## Band gap, longitudinal speed of sound and volume per atom of crystals of three elements

The table below lists the band gap, longitudinal speed of sound and volume per atom of 12 crystals of three elements, calculated with r2SCAN+D3(BJ) in the unnamed code.

```
crystal  structure  band gap (eV)  longitudinal speed of sound (km/s)  volume per atom (Å³)
AgInTe2      I-42d           0.59                               3.250                33.471
InAgSe2      I-42d           0.41                               3.514                27.605
InAgS2       I-42d           0.84                               4.049                24.223
CdSnP2       I-42d           0.86                               4.763                25.131
Sr6GaN5   P6_3/mcm           0.50                               4.995                20.567
Ta2AsP          Pc           0.00                               5.583                16.305
BeSnP2       I-42d           1.18                               6.234                19.562
ScInN2        P3m1           1.83                               6.325                14.781
MgGeN2        P3m1           0.71                               7.605                11.786
AlGa2N3     Cmc2_1           3.26                               8.335                10.946
Sc4C3N       Pm-3m           0.00                               8.804                12.283
Sc2CN       P4/mmm           0.00                               9.280                11.920
```

The longitudinal speed of sound is highest for Sc2CN (9.280 km/s) and lowest for AgInTe2 (3.250 km/s). For most of the crystals, a larger volume per atom goes together with a lower longitudinal speed of sound. Not all crystals follow this pattern. The volume per atom is larger for Sc4C3N (12.283 Å³) than for MgGeN2 (11.786 Å³), whereas the longitudinal speed of sound of Sc4C3N (8.804 km/s) is higher than that of MgGeN2 (7.605 km/s). The trend is also broken by Sc2CN relative to AlGa2N3: despite a larger volume per atom (11.920 Å³ versus 10.946 Å³), Sc2CN shows a longitudinal speed of sound of 9.280 km/s, which is higher than the 8.335 km/s of AlGa2N3. Averaged over the 3 crystals that contain silver, the longitudinal speed of sound is 3.604 km/s, and over the others 6.880 km/s.